Table of electron affinity, ionisation energy and band gap for films that contain oxygen

I calculated the electron affinity, ionisation energy and band gap of 10 films that contain oxygen with PBE, using VASP, and collected the results in the following table. The atomic positions and cell shapes came from an earlier relaxation with r2SCAN.

```
crystal          crystal structure    film  electron affinity (eV)  ionisation energy (eV)  band gap (eV)
SiO2(001)                   rutile   5.3 Å                     3.5                   7.854            4.4
ZrHfO4(001)                P-42_1m   6.4 Å                     2.3                   6.280            4.0
ZrSiO4(110)               I4_1/amd   4.7 Å                     3.8                   7.726            3.9
Sr2TaGaO6(100)                I4/m  11.1 Å                     2.6                   5.839            3.3
LaTaSiGeO8(100)              I-4m2   6.9 Å                     4.0                   7.022            3.0
LuVO4(001)                  I4_1/a   5.5 Å                     4.4                   7.398            3.0
TiO2(110)                 P4_2/mnm  13.0 Å                     5.2                   7.319            2.1
SnPbO3(110)                   Cmcm  12.4 Å                     3.6                   5.392            1.8
ZrSO(101)                   P4/nmm   9.3 Å                     4.0                   5.397            1.4
Mg4ZnO5(100)                  C2/m  17.2 Å                     4.1                   4.317            0.3
```

Of all the crystals in the table, SiO2(001) had the highest ionisation energy (7.854 eV), and Mg4ZnO5(100) had the lowest ionisation energy (4.317 eV). When the crystals were compared, those with a larger band gap mostly also had a higher ionisation energy.

This did not hold for ZrHfO4(001) and LuVO4(001). The band gap of ZrHfO4(001) was larger, 4.0 eV against 3.0 eV, yet its ionisation energy was lower, 6.280 eV against 7.398 eV. For the 3 crystals that contain silicon, the mean ionisation energy came to 7.534 eV, compared with 5.992 eV for all the others.